For 11 point defects in crystals that contain arsenic, the change in volume per atom and distance to the site's neighbours were calculated with PBEsol in the unnamed plane-wave code. The values are given below.

```
crystal      crystal structure                      defect  change in volume (%)  mean distance to neighbours (Å)
Li5TiAs2N               P4/mmm  Zr-doped, cell of 36 atoms                  3.15                            2.124
In4AsP3                     Cm  Pb-doped, cell of 32 atoms                  1.60                            2.718
Sc3B5As8                    Pm  Se-doped, cell of 32 atoms                  1.02                            2.335
Ga2AsP                   P-4m2                    6.25% Ge                  0.88                            2.444
Al2In3As2P3                R3m                      25% Te                  0.69                            2.841
GaIn3Sb2As2                 Pm  Se-doped, cell of 32 atoms                  0.42                            2.879
AlAs                 rock salt  Se-doped, cell of 54 atoms                  0.30                            2.688
CdAs2                   I4_122  Au-doped, cell of 24 atoms                  0.04                            2.653
CuGe2As3                    Cc  Si-doped, cell of 36 atoms                 −0.50                            2.398
AlGa2SbAs2                P3m1                      25% Zn                 −1.23                            2.566
Cu3AsSe4                 I-42m   N-doped, cell of 32 atoms                 −4.21                            1.904
```

The change in volume per atom of Zr-doped Li5TiAs2N, 3.15 %, is the largest change in volume per atom in the table. At the other end stands N-doped Cu3AsSe4 with −4.21 %. Sorting by the change in volume per atom gives no clear ordering of the distance to the site's neighbours.